For 12 crystals that contain manganese, we calculated the density of states near the Fermi level and net spin moment per atom. The calculations used LDA and were carried out in FLEUR. Before these calculations, the structures had already been relaxed with PBE. No calculation was needed for the mean atomic mass. The chemical formula fixes it.

```
crystal	DOS within 0.2 eV of the Fermi level (states/eV per atom)	mean atomic mass (u)	net moment per atom (μB)
MnFeCo2 (Cmm2)	1.610	57	1.756
MnFe2Co (P2/m)	1.565	56	1.825
Mn6GeSn (P4/mmm)	1.276	65	1.383
MnFeNi2 (P4/mmm)	1.229	57	1.706
MnFeCo2Ni4 (Pmm2)	1.157	58	1.298
Mn3HgTe4 (P-3m1)	0.695	109	1.306
MnNiP (P-62m)	0.665	48	0.736
TaMnP2 (P-3m1)	0.587	74	0.439
MnGa (P4/mmm)	0.534	62	1.208
MnMoP2 (P-3m1)	0.528	53	0.335
Mn2CoSnO6 (R3)	0.462	38	0.896
MnCuAs (P4/nmm)	0.349	64	0.000
```

MnFe2Co has the largest net spin moment per atom in the table. The smallest belongs to MnCuAs. The net spin moment per atom and the density of states near the Fermi level mostly move together. A larger net spin moment per atom usually comes with a higher density of states near the Fermi level.

The tendency does not hold for MnGa and MnNiP. Of the two, MnGa has the larger net spin moment per atom, at 1.208 μB compared with 0.736 μB. But its density of states near the Fermi level of 0.534 states/eV per atom is lower than the 0.665 states/eV per atom of MnNiP. On average, the net spin moment per atom is 1.646 μB for the 4 crystals that contain iron. For the rest, it is 0.788 μB.